# Calculated mean nearest-neighbour distance, density and band gap of crystals that contain boron

Here we have calculated the mean nearest-neighbour distance, density and band gap for 9 crystals that contain boron, using PBE+D3 as the method and CP2K 2026.2 as the program, and collected the results in a table. We should keep in mind that the mean atomic mass is fixed by the formula and is therefore not a calculated result. It is common for PBE+D3 to underestimate band gaps, so the values here are usually smaller than measured ones.

```json
[
  {"crystal": "In4B4Bi5As3", "structure": "Pmm2", "mean atomic mass (u)": 111, "mean nearest-neighbour distance (Å)": 2.420, "density (g/cm³)": 7.12, "band gap (eV)": 0.00},
  {"crystal": "AlB5P6", "structure": "Amm2", "mean atomic mass (u)": 22, "mean nearest-neighbour distance (Å)": 1.886, "density (g/cm³)": 2.13, "band gap (eV)": 0.00},
  {"crystal": "GaBSbP3", "structure": "P3m1", "mean atomic mass (u)": 49, "mean nearest-neighbour distance (Å)": 2.209, "density (g/cm³)": 4.16, "band gap (eV)": 0.00},
  {"crystal": "Zn4B3SbO10", "structure": "Cm", "mean atomic mass (u)": 32, "mean nearest-neighbour distance (Å)": 1.589, "density (g/cm³)": 4.57, "band gap (eV)": 2.44},
  {"crystal": "Ba3Mg2ZnB3O9F3", "structure": "R3", "mean atomic mass (u)": 36, "mean nearest-neighbour distance (Å)": 1.769, "density (g/cm³)": 4.27, "band gap (eV)": 3.97},
  {"crystal": "InB6P7", "structure": "Fmm2", "mean atomic mass (u)": 28, "mean nearest-neighbour distance (Å)": 1.889, "density (g/cm³)": 2.67, "band gap (eV)": 0.00},
  {"crystal": "AlBAs2", "structure": "P-4m2", "mean atomic mass (u)": 47, "mean nearest-neighbour distance (Å)": 2.228, "density (g/cm³)": 4.26, "band gap (eV)": 0.68},
  {"crystal": "In2BSb3", "structure": "Imm2", "mean atomic mass (u)": 101, "mean nearest-neighbour distance (Å)": 2.492, "density (g/cm³)": 5.78, "band gap (eV)": 0.00},
  {"crystal": "InB6Sb7", "structure": "Fmm2", "mean atomic mass (u)": 74, "mean nearest-neighbour distance (Å)": 2.195, "density (g/cm³)": 5.10, "band gap (eV)": 0.00}
]
```

As a rule of thumb for this table, a higher mean atomic mass mostly comes with a higher density, even if not every pair of crystals follows it. The comparison of GaBSbP3 with Zn4B3SbO10 goes against the trend. Although GaBSbP3 has the higher mean atomic mass of the two, 49 u rather than 32 u, its density is lower: 4.16 g/cm³ against 4.57 g/cm³. Why is GaBSbP3 less dense than Zn4B3SbO10 even though its atoms are heavier? Density is the mean atomic mass divided by the volume per atom, and each atom of GaBSbP3 occupies 19.64 Å³, against 11.62 Å³ in Zn4B3SbO10. The larger volume per atom accounts for the lower density. If we sort the table by density, In4B4Bi5As3 comes out on top with 7.12 g/cm³, and AlB5P6 sits at the bottom with 2.13 g/cm³.